## A table of band gaps for crystals of space group Imm2 that contain phosphorus

For 8 crystals of space group Imm2 that contain phosphorus, the following table gives the band gaps as calculated with WC in GPAW. For the geometry, we relied on structures that had already been relaxed with PBEsol. The mean atomic mass is not a result of the calculations. It follows directly from the formula.

```
crystal     band gap (eV)  mean atomic mass (u)
Ga2InSb2P           0.000                  88.1
Al2InP3             1.449                  43.6
GaIn2P3             0.793                  65.4
Ga2InP3             1.220                  57.9
Al2GaIn2P5          1.411                  50.8
Ga3SbAsP            0.275                  72.8
AlGaInP3            1.460                  50.7
In3SbAsP            0.000                  95.4
```

Taking the 3 crystals that contain antimony on their own, their band gap averages 0.092 eV. For the remaining crystals the mean is 1.267 eV. On the whole, crystals with a larger band gap have a lower mean atomic mass, though not every pair follows this. Not every crystal fits, though. AlGaInP3 has a larger band gap than Al2InP3 (1.460 eV against 1.449 eV), yet a higher mean atomic mass (50.7 u against 43.6 u). Calculations of this kind do not tell us whether all of these crystals can actually be made. Some of them exist only on paper.